The substitution energy and gap between filled and empty levels of niobium-doped crystals that contain oxygen from calculations

This table gives calculated substitution energy and gap between filled and empty levels for 8 niobium-doped crystals that contain oxygen. All values come from PBEsol calculations that we run in VASP 6.6.1.

| crystal | crystal structure | defect | substitution energy (eV) | gap between filled and empty levels (eV) |
|---|---|---|---|---|
| YVO4 | I4_1/amd | Nb-doped, cell of 36 atoms | -0.2 | 3.001 |
| LuYTa2O8 | C2 | Nb-doped, cell of 24 atoms | 0.4 | 3.647 |
| Ba4Ta2O9 | P6_3/m | Nb-doped, cell of 30 atoms | 0.5 | 3.914 |
| LiTaO3 | R3c | Nb-doped, cell of 40 atoms | 0.6 | 3.618 |
| ZrTiPb2O6 | P4mm | Nb-doped, cell of 40 atoms | 2.0 | 0.000 |
| Ba2ZrSnO6 | P4/mmm | Nb-doped, cell of 40 atoms | 2.3 | 0.000 |
| Zr3TiO8 | I-42m | Nb-doped, cell of 48 atoms | 3.2 | 0.284 |
| ZrO2 | Pca2_1 | Nb-doped, cell of 24 atoms | 3.3 | 0.000 |

As a rule, the table shows a lower substitution energy for crystals whose gap between filled and empty levels is larger. Nb-doped Ba4Ta2O9 does not follow this trend. Its gap between filled and empty levels is larger than that of Nb-doped YVO4 (3.914 eV against 3.001 eV), but its substitution energy is higher (0.5 eV against -0.2 eV). We find a further exception in Nb-doped Zr3TiO8 and Nb-doped ZrTiPb2O6. Although Nb-doped Zr3TiO8 has the larger gap between filled and empty levels (0.284 eV for Nb-doped Zr3TiO8, 0.000 eV for Nb-doped ZrTiPb2O6), its substitution energy of 3.2 eV is higher than the 2.0 eV of Nb-doped ZrTiPb2O6. All defects here are neutral. Their energies refer to atoms exchanged with the pure elements.